Point defects in crystals that contain oxygen: maximum atomic spin moment and gap between filled and empty levels

The maximum atomic spin moment and gap between filled and empty levels given here for 9 point defects in crystals that contain oxygen were obtained by calculation, using PBE+U as implemented in SIESTA 5.4.2. All crystal structures in this set come from an earlier relaxation with r2SCAN.

```
crystal    crystal structure                        defect  max. spin moment of an atom (μB)  gap between filled and empty levels (eV)
ZrHfTi2O8                 Cm    Al-doped, cell of 36 atoms                              0.23                                     0.083
MnAgPO4                  P-1    Si-doped, cell of 28 atoms                              4.61                                     0.000
ZrCrO3                  Pnma                       8.33% N                              3.62                                     0.000
Zr2HfTiO8              I-42m  Zr vacancy, cell of 23 atoms                              0.70                                     0.048
HfVO4                 Pmn2_1    Sb-doped, cell of 24 atoms                              1.53                                     0.188
LiVMnO4                 Cmcm                       6.25% N                              4.59                                     0.350
AlCuO2                  R-3m    Mn-doped, cell of 28 atoms                              4.20                                     0.364
MgZnO2                    Pm    Cu-doped, cell of 24 atoms                              0.70                                     1.178
TiO2                  P3_121     P-doped, cell of 27 atoms                              0.81                                     1.035
```

Si-doped MnAgPO4 has the largest maximum atomic spin moment in this set, 4.61 μB, while Al-doped ZrHfTi2O8 has the smallest, 0.23 μB. In this table, the maximum atomic spin moment and the gap between filled and empty levels show no clear relation to each other. The 3 crystals that contain titanium have a mean maximum atomic spin moment of 0.58 μB, and the others one of 3.21 μB.